## Ionisation energy and minimum direct gap of films that contain oxygen: calculated values

Calculated values of the ionisation energy and minimum direct gap are reported here for 6 films that contain oxygen. All calculations were carried out in VASP 6.6.1 at the vdW-DF-cx level. Relaxation of the crystal structures was carried out earlier with PBE.

```
crystal,crystal structure,film,ionisation energy (eV),minimum direct gap (eV)
SiGeO4(110),C222_1,15.2 Å,8.35,3.98
HfTiO4(010),Pc,15.0 Å,7.36,2.84
ZnO(10-10),wurtzite,8.5 Å,5.96,1.02
MgPbO2(100),P4/nmm,8.0 Å,4.50,0.39
SiO2(001),P4_12_12,8.8 Å,8.20,3.58
Cu2O(111),Pn-3m,10.0 Å,5.01,0.50
```

The minimum direct gap ranges from 0.39 eV for MgPbO2(100) to 3.98 eV for SiGeO4(110). When the crystals are sorted by ionisation energy, they stand in exactly the same order as when sorted by minimum direct gap.